The following 11 crystals with the wurtzite structure were calculated with r2SCAN in VASP. The table gives their minimum optical phonon frequency and lattice parameter c.

```
crystal  min. optical phonon at Γ (cm⁻¹)   c (Å)
AlP                               112.57  6.3461
MgSe                               60.41  6.8060
InBi                               20.73  7.8437
BP                                224.49  5.2900
GeSn                               44.54  7.1166
AlSb                               50.36  7.1837
InC                                78.57  6.0967
AgH                                51.67  5.1507
AlN                               249.88  4.9761
MgS                                93.12  6.4384
AlAs                               77.81  6.5868
```

The minimum optical phonon frequency ranges from 20.73 cm⁻¹ for InBi to 249.88 cm⁻¹ for AlN. The lattice parameter c mostly decreases as the minimum optical phonon frequency increases, with some exceptions. Compare MgS and AgH: the minimum optical phonon frequency is 93.12 cm⁻¹ for MgS and 51.67 cm⁻¹ for AgH, so MgS has the higher minimum optical phonon frequency. Its lattice parameter c is nevertheless larger, at 6.4384 Å against 5.1507 Å. The minimum optical phonon frequency decreases monotonically along the group series AlN 249.88 cm⁻¹, AlP 112.57 cm⁻¹, AlAs 77.81 cm⁻¹, AlSb 50.36 cm⁻¹.